Band gaps for a set of crystals of space group Cmcm

For 6 crystals of space group Cmcm, we calculated the band gaps with PBEsol, using FLEUR, and collect the results in the following table. The crystal structures used here had been relaxed beforehand with r2SCAN. Unlike the other columns, the mean atomic mass does not come from the calculations but simply from the formula.

```
crystal  band gap (eV)  mean atomic mass (u)
VSi2              0.00                    36
NbSi2             0.00                    50
TaSi2             0.00                    79
Si3Ge             0.35                    39
Ag2S              1.09                    83
InI               1.19                   121
```

Looking down the table, one sees that the mean atomic mass mostly follows the band gap: crystals with a larger band gap usually have a higher mean atomic mass. Si3Ge is an exception to this trend: its band gap is larger than that of TaSi2 (0.35 eV against 0.00 eV), yet its mean atomic mass is lower (39 u against 79 u).